**Point defects in crystals that contain nickel and their outward shift of the neighbours and defect formation energy**

The table below lists the outward shift of the neighbours and defect formation energy of 16 point defects in crystals that contain nickel. All values were calculated with PET-OMat-S in UPET.

| crystal | crystal structure | defect | mean outward shift of neighbours (Å) | defect formation energy (eV) |
|---|---|---|---|---|
| MgNi3C | Pm-3m | Ni-on-Mg antisite, cell of 35 atoms | -0.08 | 1.751 |
| CoNiSi4 | R-3m | Ni vacancy, cell of 23 atoms | -0.08 | 2.733 |
| Cr2CoNiSb2 | R3m | Co vacancy, cell of 23 atoms | -0.06 | 0.846 |
| MnFeNiPt | P4mm | Pt vacancy, cell of 31 atoms | -0.05 | 2.286 |
| CoNi3Si8 | Pm-3m | Ni vacancy, cell of 23 atoms | -0.04 | 2.541 |
| FeCoNiPt | P4/mmm | Ni-on-Pt antisite, cell of 32 atoms | -0.04 | 0.177 |
| NiPt3 | Cu3Au type | Ni-on-Pt antisite, cell of 32 atoms | -0.04 | 0.305 |
| HfNi2Si2 | I4/mmm | Hf vacancy, cell of 24 atoms | 0.00 | 3.738 |
| FeCo8Ni3 | P-31m | Ni-on-Co antisite (next to 8 Co, 1 Fe and 3 Ni), cell of 36 atoms | 0.00 | -0.037 |
| Fe6NiPt | Fm-3m | Fe-on-Ni antisite, cell of 32 atoms | 0.01 | 0.498 |
| Ni2Pt | Immm | Pt-on-Ni antisite, cell of 27 atoms | 0.03 | 0.019 |
| NiRhAs | P4/nmm | As-on-Rh antisite, cell of 24 atoms | 0.04 | 2.548 |
| BaNi2P4 | I4/mmm | Ni vacancy, cell of 27 atoms | 0.05 | 1.601 |
| TiNiSi2 | Pmmn | Ti-on-Ni antisite, cell of 32 atoms | 0.05 | 0.617 |
| ScNi2Si2 | I4/mmm | Si-on-Ni antisite, cell of 25 atoms | 0.12 | 1.173 |
| NiSe | R3m | Se vacancy, cell of 29 atoms | 0.12 | 1.679 |

There is no discernible relation between the outward shift of the neighbours and the defect formation energy in these data. Averaged over the 5 crystals that contain silicon, the defect formation energy is 2.160 eV. The remaining crystals average 1.061 eV.

Each defect is neutral. The atoms added or removed are exchanged with the pure elements, and the energies refer to this.